Calculated net spin moments per atom of crystals that contain oxygen

Set: 15 crystals that contain oxygen. Quantities: net spin moments per atom. Source: HSE06 calculations in VASP 6.6.1. Structures come from an earlier relaxation with r2SCAN. Mean atomic mass comes from the formula, not from the calculations.

<table>
<tr><th>crystal</th><th>structure</th><th>mean atomic mass (u)</th><th>net moment per atom (μB)</th></tr>
<tr><td>CaMnO2</td><td>Pmmm</td><td>32</td><td>1.250</td></tr>
<tr><td>TaFePb2O6</td><td>P4/mmm</td><td>75</td><td>0.500</td></tr>
<tr><td>SrRuO3</td><td>I4/mcm</td><td>47</td><td>0.400</td></tr>
<tr><td>CoCu3Pd4O8</td><td>R-3m</td><td>50</td><td>0.375</td></tr>
<tr><td>TaNb2VO8</td><td>Cmm2</td><td>45</td><td>0.333</td></tr>
<tr><td>CrSO6</td><td>P4/mmm</td><td>23</td><td>0.260</td></tr>
<tr><td>Hf2VWO8</td><td>Cmmm</td><td>60</td><td>0.250</td></tr>
<tr><td>SrNi2O6</td><td>P-31m</td><td>33</td><td>0.222</td></tr>
<tr><td>HfTi2MoO8</td><td>Imm2</td><td>42</td><td>0.167</td></tr>
<tr><td>Hf2NbVO8</td><td>Cmm2</td><td>52</td><td>0.167</td></tr>
<tr><td>HfVO4</td><td>Pc</td><td>49</td><td>0.167</td></tr>
<tr><td>HfVO4</td><td>P4/mmm</td><td>49</td><td>0.167</td></tr>
<tr><td>CuWO4</td><td>P-1</td><td>52</td><td>0.167</td></tr>
<tr><td>Mg4Zn3NiO8</td><td>P3m1</td><td>30</td><td>0.125</td></tr>
<tr><td>HfTiTaO6</td><td>Imm2</td><td>56</td><td>0.111</td></tr>
</table>

Of all entries, CaMnO2 shows the largest net spin moment per atom, 1.250 μB. At the other end is HfTiTaO6, with 0.111 μB. The mean atomic mass gives no useful guide to the net spin moment per atom for these crystals.